### Calculated density and volume per atom of crystals of space group P4/mmm that contain bromine

We report here the density and volume per atom of 20 crystals of space group P4/mmm that contain bromine, as calculated at the PET-OMAD-S level in UPET 0.3.1. It should be borne in mind that the mean atomic mass is determined by the formula and not by the calculations.

| crystal | density (g/cm³) | mean atomic mass (u) | volume per atom (Å³) |
|---|---|---|---|
| Li2IBr | 3.99 | 55 | 23.0 |
| Na2BrCl | 2.77 | 40 | 24.2 |
| Ag2PdBr4 | 6.17 | 92 | 24.7 |
| Li2PdBr4 | 4.21 | 63 | 24.8 |
| K2BrF | 2.55 | 44 | 28.8 |
| Na3I2Br | 3.77 | 67 | 29.5 |
| CsCdBrCl2 | 4.41 | 79 | 29.8 |
| K2HBr | 2.12 | 40 | 31.1 |
| CsCdBr2Cl | 4.66 | 88 | 31.4 |
| LaGaBi2Br3 | 6.35 | 124 | 32.4 |
| CsBr2F | 4.00 | 78 | 32.4 |
| K2BrCl | 2.44 | 48 | 32.9 |
| K2PtBr4 | 4.25 | 85 | 33.1 |
| Rb2BrF | 3.36 | 67 | 33.3 |
| RbNaBr2 | 3.24 | 67 | 34.4 |
| CsSnBrCl2 | 3.82 | 80 | 35.0 |
| Rb2AgBiBr6 | 4.47 | 97 | 35.9 |
| CsHgIBr2 | 5.66 | 124 | 36.4 |
| CsKPb2Br6 | 4.39 | 107 | 40.3 |
| CsRbPb2Br6 | 4.57 | 111 | 40.4 |

Broadly speaking, the density follows the mean atomic mass: where one is higher, the other is usually higher. The comparison of Rb2BrF with Li2IBr runs counter to this trend. Although Rb2BrF has the higher mean atomic mass of the two (67 u against 55 u), its density is lower (3.36 g/cm³ against 3.99 g/cm³). Of Rb2BrF and Li2IBr, the former has the heavier atoms yet is less dense. The difference lies in the volume per atom, which is 33.3 Å³ for Rb2BrF and 23.0 Å³ for Li2IBr. Averaged over the 5 crystals that contain potassium, the density is 3.15 g/cm³. For the other crystals the mean is 4.36 g/cm³. LaGaBi2Br3 shows the highest density (6.35 g/cm³) and K2HBr the lowest (2.12 g/cm³).